**Volume per atom and elastic constant C11 for a set of crystals that contain silicon**

We calculated the volume per atom and elastic constant C11 of 10 crystals that contain silicon with PET-OMat-S+D3(BJ), using UPET. The results are collected in the table.

| crystal | structure | volume per atom (Å³) | C11 (GPa) |
|---|---|---|---|
| SiO2 | CdI2 type | 9.3 | 517 |
| Si5CN8 | I-4 | 8.9 | 425 |
| Si3Ge3N8 | R3 | 10.5 | 414 |
| TiSiC2 | P6_3mc | 11.6 | 335 |
| TiSiC2 | P3m1 | 11.6 | 335 |
| TiSiC2 | R3m | 11.6 | 328 |
| ZnSiN2 | R3m | 10.5 | 319 |
| TiSi5N8 | I-4 | 10.1 | 317 |
| SiSe2 | CdI2 type | 21.4 | 142 |
| Ga2CdSiAs4 | I-42m | 23.4 | 97 |

The elastic constant C11 ranges from 97 GPa for Ga2CdSiAs4 to 517 GPa for SiO2. Crystals with a larger volume per atom mostly have a lower elastic constant C11. The tendency does not hold for TiSiC2 (P6_3mc) and TiSi5N8. With 11.6 Å³ against 10.1 Å³, TiSiC2 (P6_3mc) has the larger volume per atom, but with 335 GPa against 317 GPa, its elastic constant C11 is higher.